Electron affinity, band gap and ionisation energy across a set of films that contain oxygen

CP2K was used with PBEsol to calculate electron affinity, band gap and ionisation energy. The calculations cover 14 films that contain oxygen. The table below gives the results. The calculations start from structures that had already been relaxed with HSE06.

```
crystal          crystal structure    film  electron affinity (eV)  band gap (eV)  ionisation energy (eV)
Mg2V2O7(110)                  C2/m   5.0 Å                     4.7            2.9                    7.61
HfO2(100)                   P2_1/c  15.1 Å                     3.7            3.8                    7.48
Ca2Ge3O8(110)                 C2/m  15.4 Å                     3.8            3.0                    6.86
LaNbO4(110)                   C2/c   4.9 Å                     2.6            4.3                    6.86
NbGaO4(001)                   P2/c   7.4 Å                     4.2            2.6                    6.80
Sc6TeO12(10-11)                R-3  11.8 Å                     3.2            3.0                    6.21
LaTaO4(110)                 Cmc2_1   3.8 Å                     1.7            4.2                    5.92
TeO2(100)               P2_12_12_1   4.3 Å                     2.5            3.4                    5.91
MgGeO3(10-11)                  R-3   4.1 Å                     2.4            2.9                    5.29
Ba2Sn3O8(110)                 C2/m   5.7 Å                     2.9            1.9                    4.82
Ba3MoO6(010)                  C2/m   6.0 Å                     1.8            2.6                    4.39
SrZnO2(010)                   Pnma   5.0 Å                     3.0            1.1                    4.10
Ba2Cu2O3(100)                 C2/m   6.5 Å                     1.8            1.6                    3.37
Sr3SiO(100)                   Pnma  14.1 Å                     1.4            0.3                    1.63
```

The band gap and the ionisation energy mostly rise together. Where the band gap is larger, the ionisation energy is usually higher too. Compare LaTaO4(110) with Mg2V2O7(110). The band gap is 4.2 eV for LaTaO4(110) and 2.9 eV for Mg2V2O7(110), so it is larger for LaTaO4(110). The ionisation energy is 5.92 eV for LaTaO4(110) and 7.61 eV for Mg2V2O7(110), which is lower for LaTaO4(110). The band gap is largest for LaNbO4(110) (4.3 eV) and smallest for Sr3SiO(100) (0.3 eV).